# Crystals of space group R-3m that contain oxygen: longitudinal speed of sound, bulk modulus and Poisson's ratio

The calculations cover 17 crystals of space group R-3m that contain oxygen. They were run with SevenNet-l3i5 in SevenNet. The table collects the resulting longitudinal speed of sound, bulk modulus and Poisson's ratio.

| crystal | longitudinal speed of sound (km/s) | bulk modulus (GPa) | Poisson's ratio |
|---|---|---|---|
| Mg4ZnO5 | 7.9 | 145 | 0.253 |
| LiScO2 | 7.6 | 115 | 0.288 |
| AlCuO2 | 7.3 | 172 | 0.315 |
| Mg4Zn3O7 | 7.3 | 155 | 0.283 |
| Zr4HfO10 | 7.3 | 236 | 0.320 |
| MgZnO2 | 7.0 | 161 | 0.320 |
| Zr3Hf2O10 | 6.9 | 238 | 0.318 |
| Mg2Ga3InO8 | 6.8 | 151 | 0.309 |
| Zr2CO | 6.7 | 200 | 0.326 |
| NiO | 6.4 | 159 | 0.281 |
| NaSbO2 | 4.8 | 71 | 0.289 |
| Gd2SeO | 4.4 | 109 | 0.319 |
| EuAgO2 | 4.3 | 91 | 0.387 |
| KBiO2 | 4.0 | 61 | 0.276 |
| LiBiO2 | 3.6 | 75 | 0.391 |
| InCu3O2 | 3.4 | 53 | 0.404 |
| TlCu3O2 | 3.0 | 53 | 0.429 |

The longitudinal speed of sound of Zr3Hf2O10 is 6.9 km/s, and that of Mg2Ga3InO8 is 6.8 km/s. These are close. The bulk modulus is not: 238 GPa for Zr3Hf2O10, 151 GPa for Mg2Ga3InO8. Crystals with a higher longitudinal speed of sound mostly have a higher bulk modulus as well. This is a tendency, not a strict rule. One exception is LiScO2 against Zr2CO. LiScO2 has the higher longitudinal speed of sound (7.6 km/s against 6.7 km/s). Yet its bulk modulus is lower: 115 GPa against 200 GPa.